**Exercise: comparing density and mean nearest-neighbour distance across crystals of three elements**

Using PET-MAD-S 1.6+D3(BJ) as implemented in UPET, the density and mean nearest-neighbour distance were calculated for 8 crystals of three elements. The results are shown below. The mean atomic mass is not a result of the calculations. It follows directly from the chemical formula.

\begin{tabular}{lrrrr}
\hline
crystal & structure & mean atomic mass (u) & density (g/cm³) & mean nearest-neighbour distance (Å) \\
\hline
Hf3SnO8 & Cmmm & 65.2 & 8.8 & 2.0687 \\
ZrPdSn & half-Heusler & 105.5 & 8.3 & 2.7375 \\
Bi2Se2S & R-3m & 121.6 & 7.3 & 2.8675 \\
TaVO5 & Pm & 44.6 & 6.0 & 1.8074 \\
Mo2SeS3 & P-6m2 & 61.2 & 5.5 & 2.4255 \\
KYS2 & R-3m & 48.0 & 3.1 & 2.8577 \\
Ca3MgF8 & Immm & 24.7 & 2.8 & 2.0944 \\
ScB5N6 & R32 & 15.3 & 2.6 & 1.5045 \\
\hline
\end{tabular}

Crystals with a higher mean atomic mass mostly have a larger mean nearest-neighbour distance as well. Not every pair follows this. Although Hf3SnO8 has a higher mean atomic mass than KYS2 (65.2 u against 48.0 u), its mean nearest-neighbour distance is smaller (2.0687 Å against 2.8577 Å). Of the crystals in the table, Bi2Se2S has the largest mean nearest-neighbour distance, 2.8675 Å, and ScB5N6 the smallest, 1.5045 Å.